Computed values of gap between filled and empty levels and maximum atomic spin moment for point defects in crystals that contain oxygen

The table below lists the gap between filled and empty levels and maximum atomic spin moment of 8 point defects in crystals that contain oxygen. All values were calculated with r2SCAN using VASP 6.6.1.

| crystal | crystal structure | defect | gap between filled and empty levels (eV) | max. spin moment of an atom (μB) |
|---|---|---|---|---|
| Na2MoO4 | spinel | Mo vacancy, cell of 27 atoms | 2.188 | 1.3 |
| LaGaO3 | R-3c | Cd-doped, cell of 30 atoms | 0.000 | 0.1 |
| BaTiO3 | P4mm | O vacancy (next to 2 Ti), cell of 29 atoms | 0.000 | 0.3 |
| Ta2O5 | Cmmm | 12.5% Pd | 0.000 | 0.3 |
| LaInCu2O4 | C2/m | Hg-doped, cell of 32 atoms | 0.000 | 0.2 |
| LiCr3O8 | Pnnm | O interstitial, cell of 49 atoms | 1.248 | 2.7 |
| InGaZnO4 | R3m | Na-doped, cell of 49 atoms | 0.000 | 0.2 |
| AlGaCu2O4 | P-3m1 | 12.5% Mg | 0.000 | 0.1 |

Of the crystals listed, 3 contain gallium. Their mean maximum atomic spin moment is 0.1 μB, against 1.0 μB for the others. In general, a larger maximum atomic spin moment is accompanied by a larger gap between filled and empty levels, although the relation is not strict. Comparison of the O interstitial in LiCr3O8 with the Mo vacancy in Na2MoO4 shows a departure from this pattern. The maximum atomic spin moment of the O interstitial in LiCr3O8 is larger (2.7 μB compared with 1.3 μB), whereas its gap between filled and empty levels is smaller (1.248 eV compared with 2.188 eV).